# Table of surface energy and minimum direct gap for films that contain arsenic

This table reports calculated surface energy and minimum direct gap for 11 films that contain arsenic. The calculations were made with LDA in GPAW 26.7.0.

```
crystal           crystal structure    film  surface energy (J/m²)  minimum direct gap (eV)
Ga2BiAs(11-20)                  R3m  10.5 Å                   0.52                     0.28
Al2In2As3P(010)                  Cm   6.1 Å                   0.80                     0.46
In3As2P(010)                   Imm2  19.0 Å                   0.65                     0.50
GaAs(10-10)                wurtzite   6.9 Å                   0.67                     1.13
AlGa2In2As5(010)                 Cm   8.2 Å                   0.72                     1.16
Hg2AsI(11-20)                   R3m   8.9 Å                   0.19                     1.17
Al2InAs3(100)                 I-4m2   8.2 Å                   0.80                     1.36
LiBeAs(001)                  P4/nmm   6.1 Å                   0.41                     1.37
AlAs(10-10)                wurtzite  10.3 Å                   0.79                     1.60
GaAlAs2(11-20)                  R3m   4.0 Å                   0.71                     1.83
Al2AsP(11-20)                  P3m1   3.9 Å                   0.79                     2.19
```

With a surface energy of 0.80 J/m², Al2InAs3(100) is close to Al2AsP(11-20) at 0.79 J/m². Their minimum direct gaps, 1.36 eV and 2.19 eV, are clearly different. No clear trend links the surface energies in the table to the minimum direct gaps.